The table lists the mean nearest-neighbour distance, Poisson's ratio and maximum zone-centre phonon frequency without LO shift of 8 crystals that contain bromine. All values were calculated with PET-OMat-S in UPET.

```
crystal              mean nearest-neighbour distance (Å)  Poisson's ratio  max. phonon at Γ, no LO shift (cm⁻¹)
MnPBr (Pca2_1)                                     2.325             0.28                                338.25
Ca2AsBr (P-6m2)                                    2.939             0.38                                204.56
CsRbSnBr6 (F-43m)                                  2.941             0.29                                197.04
Cs2ZnPbBr6 (P4/mmm)                                2.965             0.32                                203.96
GaIn3Br3 (Pm-3m)                                   2.997             0.25                                111.16
GaBi3Br3 (Pm-3m)                                   3.079             0.42                                103.36
Cs2CdPbBr6 (P4/mmm)                                3.086             0.31                                149.51
K3BaSe2Br (P4/mmm)                                 3.289             0.31                                125.05
```

The maximum zone-centre phonon frequency without LO shift and the mean nearest-neighbour distance tend to move in opposite directions. A higher maximum zone-centre phonon frequency without LO shift usually comes with a smaller mean nearest-neighbour distance. Not every pair fits. For Cs2CdPbBr6 the maximum zone-centre phonon frequency without LO shift is 149.51 cm⁻¹ and the mean nearest-neighbour distance is 3.086 Å. For GaIn3Br3 they are 111.16 cm⁻¹ and 2.997 Å. The mean nearest-neighbour distance of Cs2CdPbBr6 is larger, although its maximum zone-centre phonon frequency without LO shift is higher. The tendency also fails for K3BaSe2Br compared with GaBi3Br3. K3BaSe2Br has the higher maximum zone-centre phonon frequency without LO shift (125.05 cm⁻¹ against 103.36 cm⁻¹). Its mean nearest-neighbour distance is nevertheless larger (3.289 Å against 3.079 Å).